Table of volume per atom and maximum zone-centre phonon frequency without LO shift for crystals of space group I4/mcm

For 9 crystals of space group I4/mcm, the table gives the volume per atom and maximum zone-centre phonon frequency without LO shift as calculated with MACE-MPA-0 in MACE.

```
crystal  volume per atom (Å³)  max. phonon at Γ, no LO shift (cm⁻¹)
YAlO3                    10.3                                   771
VCdO3                    11.3                                   715
LuYO3                    13.9                                   824
Ta2Si                    16.2                                   377
Zr2Ni                    18.7                                   174
Ga2Ge                    19.9                                   144
In2Cu                    20.3                                   152
NaGaSe2                  24.3                                   258
Na2Ga                    27.6                                   157
```

The maximum zone-centre phonon frequency without LO shift and the volume per atom tend to move in opposite directions across the table. The tendency does not hold for NaGaSe2 and Ga2Ge: the maximum zone-centre phonon frequency without LO shift of NaGaSe2 is higher (258 cm⁻¹ against 144 cm⁻¹), but its volume per atom, 24.3 Å³, is larger than that of Ga2Ge, 19.9 Å³. In the table, the highest maximum zone-centre phonon frequency without LO shift belongs to LuYO3 (824 cm⁻¹) and the lowest maximum zone-centre phonon frequency without LO shift to Ga2Ge (144 cm⁻¹).